### Calculated ionisation energy and electron affinity of films with (001) faces

For 10 films with (001) faces, the table gives the ionisation energy and electron affinity, as calculated with LDA in SIESTA. The crystal structures were relaxed beforehand with PBEsol.

| crystal | crystal structure | film | ionisation energy (eV) | electron affinity (eV) |
|---|---|---|---|---|
| KF(001) | rock salt | 10.6 Å | 6.169 | 0.332 |
| NaBH4(001) | P4_2/nmc | 8.7 Å | 6.828 | 0.871 |
| HfPbO3(001) | Pnma | 5.8 Å | 5.561 | 2.030 |
| ZrTiO4(001) | P2/c | 5.1 Å | 5.945 | 3.395 |
| MgSiO3(001) | C2/m | 11.0 Å | 6.324 | 3.713 |
| KFeCl3(001) | Pnma | 7.1 Å | 4.131 | 4.081 |
| SiO2(001) | P4_12_12 | 8.8 Å | 8.408 | 4.736 |
| CoSbS(001) | P2_13 | 8.6 Å | 4.830 | 4.738 |
| WPbS4(001) | I4_1/a | 15.5 Å | 6.056 | 5.358 |
| ZnWO4(001) | P2/c | 7.4 Å | 7.697 | 5.674 |

Ionisation energy and electron affinity appear unrelated in these data. Of the crystals, 5 contain oxygen. Their mean ionisation energy is 6.787 eV, against 5.603 eV for the others.